## Point defects in crystals that contain silicon: maximum atomic spin moment and gap between filled and empty levels from calculation

We calculated the maximum atomic spin moment and gap between filled and empty levels of 6 point defects in crystals that contain silicon using LDA as implemented in SIESTA 5.4.2. The table below collects the values. The calculations started from structures that had already been relaxed with HSE06.

| crystal | crystal structure | defect | max. spin moment of an atom (μB) | gap between filled and empty levels (eV) |
|---|---|---|---|---|
| Si3N4 | P31c | far pair of Re dopants, cell of 28 atoms | 0.7 | 0.00 |
| CdSiSnO5 | C2/c | Cd vacancy, cell of 47 atoms | 0.7 | 0.05 |
| SiN2 | Pa-3 | Co-doped, cell of 48 atoms | 0.6 | 0.14 |
| HfSiO4 | I4_1/amd | Ir-doped, cell of 48 atoms | 0.6 | 0.16 |
| Si2N2O | Cmc2_1 | Ir-doped, cell of 60 atoms | 0.5 | 0.41 |
| SiO2 | P4_12_12 | 3.12% C | 1.7 | 1.68 |

Among these crystals, SiO2 with 3.12% C had the largest gap between filled and empty levels, at 1.68 eV, and Si3N4 (far pair of Re dopants) the smallest, at 0.00 eV. In this table, the maximum atomic spin moment and the gap between filled and empty levels showed no clear relation to each other.